**Crystals of space group P4/mmm and their calculated volume per atom and density**

Calculations with the unnamed code at the PBE level yielded the volume per atom and density reported below for 12 crystals of space group P4/mmm. Unlike the other columns, the mean atomic mass was obtained from the formula rather than from the calculations.

```
crystal  volume per atom (Å³)  mean atomic mass (u)  density (g/cm³)
LiH3                    11.58                     2              0.4
Ga2AsN                  15.18                    57              6.2
Zn2SbO4                 16.49                    45              4.6
GaP4                    16.51                    39              3.9
PdGe3                   18.54                    81              7.3
GaAs2                   24.94                    73              4.9
SnSe2                   25.55                    92              6.0
TaWI                    25.77                   164             10.6
CdSb3O                  26.39                    99              6.2
Bi2Se3                  37.26                   131              5.8
NaInTe                  44.24                    88              3.3
KBa                     68.21                    88              2.1
```

The volume per atom ranges from 11.58 Å³ for LiH3 to 68.21 Å³ for KBa. In general, a higher mean atomic mass goes along with a larger volume per atom in this set. This trend does not hold for every pair, however. Of TaWI and KBa, TaWI has the higher mean atomic mass (164 u against 88 u), yet its volume per atom (25.77 Å³) is smaller than that of KBa (68.21 Å³).